I ran PBE calculations in the unnamed code for 13 crystals that contain magnesium and collected their band gap and formation energy in the table below. The mean atomic mass in the table is not a calculated result. It follows directly from the chemical formula.

| crystal | band gap (eV) | formation energy (eV/atom) | mean atomic mass (u) |
|---|---|---|---|
| Mg3Zn3Al3GaO12 (Cm) | 2.42 | -2.2553 | 27.8 |
| La4Mg3Zn (Im-3m) | 0.00 | -0.1469 | 86.7 |
| Mg2ZnCd4HgTe8 (Imm2) | 0.62 | -0.5219 | 111.6 |
| Mg3ZnHg2Te6 (P3m1) | 0.45 | -0.5550 | 108.8 |
| Mg3ZnO4 (Pm-3m) | 2.14 | -2.3346 | 25.3 |
| Mg3ZnO4 (R-3m) | 3.13 | -2.3310 | 25.3 |
| Mg2SnO4 (Pbam) | 2.74 | -2.2091 | 33.0 |
| Mg12In2CdAg (I4/mmm) | 0.00 | -0.0790 | 46.3 |
| MgZnCd4Te6 (Cm) | 0.84 | -0.5244 | 108.7 |
| MgZnO2 (C2/m) | 2.05 | -1.9821 | 30.4 |
| MgZn3Se4 (R-3m) | 0.00 | -0.5969 | 67.0 |
| La2MgCdAg4 (P4/mmm) | 0.00 | -0.2808 | 105.8 |
| MgCdSn2PbS5 (Amm2) | 0.00 | -0.6207 | 74.2 |

- Crystals with a larger band gap tend to have a lower formation energy, though not in every case.
- Not every crystal fits. Compared with MgCdSn2PbS5, Mg2ZnCd4HgTe8 has a larger band gap (0.62 eV versus 0.00 eV) but a higher formation energy (-0.5219 eV/atom versus -0.6207 eV/atom).
- I split the table into the 5 crystals that contain oxygen and the remainder. The mean formation energy is -2.2224 eV/atom in the first group and -0.4157 eV/atom in the second.

Calculations of this kind cannot tell me whether every crystal here can be made, and some are known only on paper.